## Density, elastic constant C11 and elastic constant C12 of crystals of three elements

Listed below are 13 crystals of three elements with their density, elastic constant C11 and elastic constant C12, as computed with PET-OMAD-S in UPET. The mean atomic mass is not a result of the calculations. It follows from the chemical formula.

\begin{tabular}{lrrrrr}
\hline
crystal & structure & density (g/cm³) & C11 (GPa) & C12 (GPa) & mean atomic mass (u) \\
\hline
Na3VTe4 & P-43m & 2.480 & 13.5 & 2.9 & 79 \\
ZnAl2Se4 & I-4 & 4.388 & 61.1 & 27.7 & 62 \\
Si5Ge6Pb & P-4m2 & 4.778 & 120.6 & 31.7 & 65 \\
Li2InCd & F-43m & 5.439 & 50.1 & 36.4 & 60 \\
TiSn5N8 & F-43m & 6.982 & 291.5 & 131.9 & 54 \\
LiPt2S3 & R-3m & 7.415 & 102.1 & 39.3 & 82 \\
InMo3Te3 & P6\_3/m & 7.546 & 46.5 & 19.6 & 112 \\
TiRhSb & half-Heusler & 8.111 & 198.2 & 103.7 & 91 \\
Ti2AlW & P4\_2/mmc & 8.161 & 252.5 & 99.7 & 77 \\
MgCdAg2 & Heusler & 8.212 & 85.4 & 77.5 & 88 \\
LiZn2Au & Heusler & 9.732 & 92.6 & 88.7 & 84 \\
Hf4CN & I-4m2 & 12.955 & 335.5 & 97.0 & 123 \\
W4MoN5 & P-6m2 & 14.871 & 536.2 & 212.7 & 90 \\
\hline
\end{tabular}

Of the crystals listed, W4MoN5 has the highest elastic constant C11 (536.2 GPa) and Na3VTe4 the lowest (13.5 GPa). A higher elastic constant C11 tends to accompany a higher elastic constant C12, though not in every case. Si5Ge6Pb departs from this tendency: its elastic constant C11 is higher than that of MgCdAg2 (120.6 GPa against 85.4 GPa), yet its elastic constant C12 is lower (31.7 GPa against 77.5 GPa). The 3 crystals in the table that contain nitrogen differ in mean elastic constant C11 from the others: 387.7 GPa compared with 102.3 GPa.